## Calculated mean nearest-neighbour distance, surface energy, density of states near the Fermi level and work function of films that contain vanadium

The table below gives calculated mean nearest-neighbour distance, surface energy, density of states near the Fermi level and work function for 11 films that contain vanadium, obtained with PBEsol as implemented in the unnamed code.

| crystal | crystal structure | film | mean nearest-neighbour distance (Å) | surface energy (J/m²) | DOS within 0.2 eV of the Fermi level (states/eV per atom) | work function (eV) |
|---|---|---|---|---|---|---|
| TaNbVWO8(100) | Imm2 | 10.0 Å | 1.902 | 1.235 | 0.457 | 4.00 |
| VMoN2(10-10) | P-3m1 | 9.6 Å | 2.022 | 2.381 | 0.500 | 4.42 |
| HfVB2(100) | Pmn2_1 | 9.2 Å | 2.029 | 3.409 | 0.567 | 3.87 |
| Hf2V2CN3(010) | C2/m | 4.6 Å | 2.026 | 2.885 | 0.693 | 3.73 |
| Ta2V3CN4(110) | I4/mmm | 4.2 Å | 2.045 | 1.328 | 0.737 | 3.48 |
| VCrAs2(010) | Pmc2_1 | 6.2 Å | 2.347 | 2.498 | 0.918 | 3.37 |
| Nb5V2(100) | C2/m | 4.6 Å | 2.453 | 2.503 | 1.090 | 3.86 |
| V2CoRhGe2(100) | Pmn2_1 | 3.7 Å | 2.334 | 2.087 | 1.210 | 4.65 |
| V8Pt(101) | I4/mmm | 8.6 Å | 2.444 | 2.962 | 1.213 | 3.81 |
| VRu(110) | CsCl type | 12.6 Å | 2.517 | 2.604 | 1.326 | 4.75 |
| VRh8(110) | I4/mmm | 11.3 Å | 2.591 | 2.684 | 1.336 | 4.99 |

- Across the set, density of states near the Fermi level ranges from 0.457 states/eV per atom for TaNbVWO8(100) to 1.336 states/eV per atom for VRh8(110).
- In most cases, the entries with a higher density of states near the Fermi level are also those with a larger mean nearest-neighbour distance.
- One counter-example is Hf2V2CN3(010), whose density of states near the Fermi level of 0.693 states/eV per atom is higher than the 0.567 states/eV per atom of HfVB2(100). Even so, its mean nearest-neighbour distance is smaller, at 2.026 Å compared with 2.029 Å.